## Calculated formation energy and volume per atom for crystals of space group P6_3/mmc

The table below lists the formation energy and volume per atom of 9 crystals of space group P6_3/mmc. All values were calculated with rev-vdW-DF2 in VASP.

| crystal | formation energy (eV/atom) | volume per atom (Å³) |
|---|---|---|
| SnC | 1.28 | 20.7 |
| BSb | 0.88 | 23.0 |
| InAg2 | 0.00 | 19.1 |
| SnTe | -0.12 | 40.4 |
| Mn2AsP2 | -0.17 | 12.9 |
| CrSe2 | -0.49 | 18.8 |
| Ni2Si | -0.50 | 10.9 |
| TiS2 | -1.32 | 18.9 |
| ScN | -1.99 | 13.4 |

SnTe had the largest volume per atom of all the crystals, 40.4 Å³, whereas the volume per atom of Ni2Si was the smallest, 10.9 Å³. Crystals with a larger volume per atom tended to have a higher formation energy as well.

An exception to this was TiS2: its volume per atom (18.9 Å³) was larger than that of Mn2AsP2 (12.9 Å³), but its formation energy (-1.32 eV/atom) was lower than that of Mn2AsP2 (-0.17 eV/atom). With a volume per atom of 19.1 Å³, InAg2 was almost level with TiS2, which had 18.9 Å³. The formation energy of the two, however, was 0.00 eV/atom and -1.32 eV/atom, a clear difference.